Elastic constant C11 and Debye temperature for a set of crystals of three elements

The table below lists 10 crystals of three elements with their elastic constant C11 and Debye temperature, all calculated with PBEsol+D3 in SIESTA.

```
crystal      structure  C11 (GPa)  elastic Debye temperature (K)
Zn4TeSe3         P-43m       87.1                         235.25
Ag2SiF6          Fm-3m       74.5                         265.02
Rb3BrCl2         P-3m1       24.2                         154.14
Ga3InAs4         P-43m      104.0                         302.31
Ca2AsBr           R-3m       78.4                         288.33
Ga3BAs4          P-43m      131.8                         376.66
CuAsN2           I-42d      207.4                         458.14
CdZnS2            P3m1      105.7                         269.75
LiZnAs    half-Heusler      108.6                         386.04
Zn3Te2S          I-4m2      109.3                         241.28
```

There is a tendency for a higher elastic constant C11 to come with a higher Debye temperature, with some exceptions. One exception is Zn3Te2S compared with Ga3InAs4: Zn3Te2S has the higher elastic constant C11 of the two (109.3 GPa against 104.0 GPa), yet its Debye temperature is lower (241.28 K against 302.31 K). Among the 5 crystals that contain arsenic, the mean Debye temperature comes to 362.30 K. The other crystals reach a mean of 233.09 K. With elastic constants C11 of 108.6 GPa and 109.3 GPa, LiZnAs and Zn3Te2S are almost level, but the Debye temperature separates them clearly: 386.04 K against 241.28 K. Of all the crystals listed, CuAsN2 has the highest Debye temperature at 458.14 K, while Rb3BrCl2 has the lowest at 154.14 K.